The table below lists the band gap on the k-point mesh and maximum atomic spin moment of 11 crystals of three elements, as calculated with r2SCAN in VASP. Relaxation of the crystal structures had been carried out beforehand with PBE+U. Gaps under 0.1 eV are given as zero.

| crystal | gap on the k-point mesh (eV) | max. spin moment of an atom (μB) |
|---|---|---|
| BaV2O6 (C222) | 3.0 | 0.00 |
| NiSb2O4 (P4_2/mbc) | 1.9 | 1.68 |
| MnSe2O6 (P2_1/c) | 1.8 | 2.90 |
| Ca4Cr2O7 (Cmce) | 1.1 | 2.81 |
| NaV2O5 (Pmn2_1) | 0.6 | 0.88 |
| FeCu2F5 (C2/c) | 0.0 | 3.81 |
| Na2Cr6O13 (C2/m) | 0.0 | 2.43 |
| Ca4Cr6O13 (I-43m) | 0.0 | 2.91 |
| Ga2FeO4 (Imma) | 0.0 | 3.63 |
| Fe6HgO8 (Fm-3m) | 0.0 | 3.45 |
| LiCr11O17 (R3m) | 0.0 | 3.36 |

With 3.81 μB, FeCu2F5 shows the largest maximum atomic spin moment of the set, while BaV2O6, with 0.00 μB, shows the smallest. In general, a larger band gap on the k-point mesh goes together with a smaller maximum atomic spin moment in this set, although the relation is not strict. The tendency does not hold for MnSe2O6 and NaV2O5. With a band gap on the k-point mesh of 1.8 eV, MnSe2O6 exceeds NaV2O5 (0.6 eV) in this respect, but its maximum atomic spin moment of 2.90 μB is larger than that of NaV2O5, which is 0.88 μB.